Here we list formation energy, mean nearest-neighbour distance, lattice parameter c and effective hole mass for 8 crystals of space group R3. The calculations used PW91 and were run in VASP.

| crystal | formation energy (eV/atom) | mean nearest-neighbour distance (Å) | c (Å) | hole mass (mₑ) |
|---|---|---|---|---|
| Sc2GaInO6 | −2.6532 | 2.0407 | 14.3308 | 1.81 |
| Li2TaNbS6 | −0.9648 | 2.3757 | 16.9664 | 0.75 |
| NaLiTaNbO6 | −2.7014 | 1.9853 | 13.9224 | 2.91 |
| Li2TaNbSe6 | −0.7747 | 2.5173 | 17.6138 | 0.49 |
| LiTaNbHO6 | −2.3289 | 1.7692 | 14.2729 | 1.73 |
| AlGa2InS6 | −0.6430 | 2.4201 | 17.0323 | 0.65 |
| Li2TaNbO6 | −2.6901 | 1.9489 | 14.0125 | 2.21 |
| LaLuYScO6 | −3.5476 | 2.1831 | 17.1300 | 1.36 |

AlGa2InS6 has the highest formation energy in the table, −0.6430 eV/atom. LaLuYScO6 has the lowest formation energy, −3.5476 eV/atom. Sorting by formation energy roughly reverses the order by effective hole mass. Crystals with a higher formation energy mostly have a smaller effective hole mass.

One exception is Sc2GaInO6. It has a higher formation energy than LaLuYScO6 (−2.6532 eV/atom against −3.5476 eV/atom), but its effective hole mass is larger (1.81 mₑ against 1.36 mₑ). Sc2GaInO6 and NaLiTaNbO6 are close in formation energy, with −2.6532 eV/atom and −2.7014 eV/atom. Still, their values of effective hole mass are far apart, 1.81 mₑ and 2.91 mₑ.